Comparison of sheets that contain sulfur by electron affinity, minimum direct gap and ionisation energy

Below are the electron affinity, minimum direct gap and ionisation energy of 9 sheets that contain sulfur, obtained from HSE06@PBE calculations in GPAW. The crystal structures had been relaxed beforehand with r2SCAN+D3(BJ).

| crystal | form | electron affinity (eV) | minimum direct gap (eV) | ionisation energy (eV) |
|---|---|---|---|---|
| WS3 | 2 layers | 4.36 | 1.58 | 5.938 |
| Bi2S3 | parallel, S over S | 5.09 | 1.74 | 6.680 |
| Hf4Se3S5 | single layer | 4.68 | 1.84 | 6.431 |
| ZrHfS4 | 2 layers | 4.79 | 2.15 | 6.949 |
| WS2 | 3 layers | 3.63 | 2.26 | 5.377 |
| GeSnS4 | 3 layers | 4.36 | 2.44 | 6.531 |
| SnS2 | 4 layers | 4.94 | 2.58 | 7.300 |
| PtSn2S6 | single layer | 4.61 | 2.79 | 6.926 |
| HfS2 | single layer | 4.70 | 3.17 | 6.936 |

Crystals with a larger electron affinity tend to have a higher ionisation energy as well. Bi2S3 is an exception: its electron affinity is larger than that of ZrHfS4 (5.09 eV against 4.79 eV), yet its ionisation energy is lower (6.680 eV against 6.949 eV). Averaged over the 3 crystals that contain tin, the ionisation energy is 6.919 eV, against 6.385 eV for the rest.